**Calculated maximum zone-centre phonon frequency without LO shift, density and volume per atom of crystals that contain zinc**

In this section we turn to 11 crystals that contain zinc, whose maximum zone-centre phonon frequency without LO shift, density and volume per atom were calculated with MACE-MPA-0 using MACE and are set out in the table below. Unlike the other columns, the mean atomic mass requires no calculation of this kind, since it is fixed by the formula alone.

| crystal | max. phonon at Γ, no LO shift (cm⁻¹) | density (g/cm³) | mean atomic mass (u) | volume per atom (Å³) |
|---|---|---|---|---|
| Ba2ZnTeO6 (Fm-3m) | 642.18 | 6.57 | 56 | 14.2 |
| ZnCdNi4O8 (F-43m) | 607.81 | 5.93 | 39 | 10.8 |
| Zn4CdO5 (Imm2) | 511.48 | 5.71 | 45 | 13.2 |
| Zn4CdO5 (Cm) | 510.99 | 5.71 | 45 | 13.2 |
| MgZnPbN2 (P2/c) | 498.60 | 7.30 | 65 | 14.8 |
| EuZn2SeC (P3m1) | 436.62 | 6.93 | 75 | 17.9 |
| ZnAu2SiSe2S2 (C2) | 397.87 | 6.40 | 89 | 23.0 |
| Zn7HgS8 (P3m1) | 307.39 | 4.51 | 57 | 21.0 |
| ZnCu7 (P2/m) | 232.82 | 8.63 | 64 | 12.3 |
| Zn2NiTe3 (Imm2) | 207.01 | 5.72 | 95 | 27.7 |
| GdZn (CsCl type) | 117.11 | 7.85 | 111 | 23.5 |

A tendency can be seen between the two properties, in that a higher mean atomic mass usually comes with a larger volume per atom. A departure from this tendency is seen for MgZnPbN2 and Zn7HgS8. Of the two, MgZnPbN2 has the higher mean atomic mass, 65 u compared with 57 u, whereas its volume per atom, 14.8 Å³, is smaller than the 21.0 Å³ of Zn7HgS8.